## Computed values for crystals that contain vanadium: formation energy and volume per atom

The formation energy and volume per atom of 9 crystals that contain vanadium were computed at the PET-MAD-S 1.6 level with UPET. The table below gives the results. The mean atomic mass is not a calculated result. It follows directly from the formula.

| crystal | structure | mean atomic mass (u) | formation energy (eV/atom) | volume per atom (Å³) |
|---|---|---|---|---|
| VB | rock salt | 30.9 | -0.4168 | 9.8 |
| Ti3V2Si3 | P6_3/mcm | 41.2 | -0.8081 | 14.3 |
| TaV3C4 | Pm-3m | 47.7 | -0.5956 | 9.6 |
| ScVMo2 | P2/m | 71.9 | 0.0999 | 16.2 |
| V3Sb2 | R-3m | 79.3 | -0.2048 | 17.8 |
| V2WGe6 | C222 | 80.2 | -0.0351 | 14.5 |
| Ta3V7Ge6 | P-62m | 83.5 | -0.3929 | 14.6 |
| V3Pt | Pm-3n | 87.0 | -0.4849 | 13.7 |
| VIr3 | I4/mmm | 156.9 | -0.4292 | 13.9 |

Which crystal has the largest volume per atom? It is V3Sb2, at 17.8 Å³. The smallest belongs to TaV3C4, at 9.6 Å³. A rough rule holds in this set. A higher formation energy tends to come with a larger volume per atom. Treat it as a tendency only. Not every pair follows the trend. For VB the formation energy is -0.4168 eV/atom and the volume per atom is 9.8 Å³. For Ti3V2Si3 they are -0.8081 eV/atom and 14.3 Å³. So VB has the higher formation energy, but its volume per atom is smaller.